This table collects the net spin moment per atom and work function of 7 films with (0001) faces. Each value was calculated in VASP 6.6.1 with LDA. Structural relaxation preceded these calculations and was performed with PBE.

```
crystal	crystal structure	film	net moment per atom (μB)	work function (eV)
MnFe3Co(0001)	–	8 Å, Mn at the surface	2.586	3.9
Mg2MnAu(0001)	–	8 Å, Mn at the surface	1.032	4.0
VSi2(0001)	P6_422	10.6 Å	0.120	4.4
Ti9In2Sn(0001)	–	7 Å, In at the surface	0.438	4.5
Fe3Co2(0001)	–	8 Å, Co at the surface	2.236	4.6
Fe3CoNi(0001)	–	8 Å, Ni at the surface	2.071	4.7
Fe3CoPd(0001)	–	8 Å, Pd at the surface	2.000	4.8
```

Among these crystals, Fe3CoPd(0001) has the largest work function, at 4.8 eV, and MnFe3Co(0001) the smallest, at 3.9 eV. Here the work function varies without clear regard to the net spin moment per atom.